Crystals that contain silicon, calculated band gaps

I calculated the band gaps for 10 crystals that contain silicon with AM05, using VASP 6.6.1, and list the results below. The geometries come from a prior relaxation with PBE. The mean atomic mass is not a calculated result but follows directly from the formula.

| crystal | band gap (eV) | mean atomic mass (u) |
|---|---|---|
| Si3N4 (I-43d) | 3.95 | 20.0 |
| Ge2SiN4 (Cc) | 2.29 | 32.8 |
| SiGeSnO6 (P2) | 2.77 | 35.0 |
| CoSi (P2_13) | 0.00 | 43.5 |
| SiGePbO6 (P2) | 1.50 | 44.9 |
| TiCoRu3Si10 (R3m) | 0.00 | 46.1 |
| Cd4SiSnO8 (P2/m) | 0.54 | 51.7 |
| Si3SnPbC3 (Pm) | 0.00 | 55.8 |
| WSiGe (I4mm) | 0.00 | 94.9 |
| PdPt5Si5Ge (Pm) | 0.00 | 107.9 |

Where the mean atomic mass is higher, the band gap tends to be smaller. The tendency does not hold for Cd4SiSnO8 and CoSi. Although Cd4SiSnO8 has the higher mean atomic mass, 51.7 u compared with 43.5 u, its band gap of 0.54 eV is larger than the 0.00 eV of CoSi.

The calculations do not establish that each of these crystals can be made, and some of them are purely hypothetical.